For 7 crystals of two elements, the density and volume per atom were calculated with VASP at the PBE level and are given in the table. Unlike the other columns, the mean atomic mass is not calculated but taken from the formula.

```
crystal  structure  mean atomic mass (u)  density (g/cm³)  volume per atom (Å³)
InAs          Pmma                  94.9             6.76                 23.31
KZr2        P6/mmm                  73.8             4.29                 28.56
TiAl     rock salt                  37.4             3.36                 18.51
Li2S            P1                  15.3             1.63                 15.64
Sb2Se5        I4/m                  91.2             5.31                 28.51
In3Cl     P6_3/mmc                  95.0             5.50                 28.70
Be3Te4       Pm-3m                  76.8             6.14                 20.76
```

The largest volume per atom in the table is that of In3Cl, 28.70 Å³, and the smallest is that of Li2S, 15.64 Å³. There is a tendency for the mean atomic mass to be higher in crystals whose volume per atom is larger. One exception is KZr2. Its volume per atom is larger than that of InAs (28.56 Å³ against 23.31 Å³), but its mean atomic mass, 73.8 u, is lower than that of InAs, 94.9 u.